# Table of maximum atomic spin moment and maximum gap near the Fermi level for point defects in crystals that contain oxygen

This table holds calculated maximum atomic spin moment and maximum gap near the Fermi level for 12 point defects in crystals that contain oxygen. The calculations used RPBE and were run in SIESTA. For the structures, I used the result of a relaxation with PBEsol done before these runs.

| crystal | crystal structure | defect | max. spin moment of an atom (μB) | max. gap near the Fermi level (eV) |
|---|---|---|---|---|
| Al2O3 | R-3c | Al vacancy, cell of 39 atoms | 0.407 | 5.8 |
| AlGaO3 | Cm | Ga vacancy (6-fold site), cell of 29 atoms | 0.522 | 3.3 |
| MgZnO2 | P3m1 | Cu-doped, cell of 36 atoms | 0.579 | 1.3 |
| Na2LiN3O6 | Imm2 | Na vacancy, cell of 23 atoms | 0.302 | 1.5 |
| La3FeO6 | R3 | Bi-doped, cell of 40 atoms | 3.982 | 0.7 |
| LaCuSeO | P4/nmm | Ti-doped, cell of 32 atoms | 0.845 | 0.8 |
| SrTiGeO5 | P2_1/c | O vacancy (site 4 of 5), cell of 31 atoms | 0.667 | 2.5 |
| ZrHfO4 | P2_1/m | Zr vacancy, cell of 23 atoms | 0.646 | 3.0 |
| YTaO4 | P2/c | Y-on-Ta antisite, cell of 24 atoms | 0.477 | 3.6 |
| Lu2NbVO8 | I-4 | Li interstitial, cell of 25 atoms | 0.494 | 2.7 |
| Hf3TiO8 | I-42m | La-doped, cell of 24 atoms | 0.140 | 3.3 |
| NiO | R-3m | O vacancy, cell of 27 atoms | 1.373 | 0.6 |

Where the maximum atomic spin moment is larger, the maximum gap near the Fermi level is mostly smaller. Against this trend, the Ga vacancy in AlGaO3 has a maximum gap near the Fermi level of 3.3 eV, which is larger than the 1.5 eV of the Na vacancy in Na2LiN3O6, although its maximum atomic spin moment of 0.522 μB is larger than the 0.302 μB of the Na vacancy in Na2LiN3O6.

Another exception concerns the Al vacancy in Al2O3 and La-doped Hf3TiO8: the Al vacancy in Al2O3 has the larger maximum atomic spin moment (0.407 μB against 0.140 μB), yet its maximum gap near the Fermi level of 5.8 eV is larger than the 3.3 eV of La-doped Hf3TiO8. The maximum atomic spin moment is largest for Bi-doped La3FeO6 (3.982 μB) and smallest for La-doped Hf3TiO8 (0.140 μB).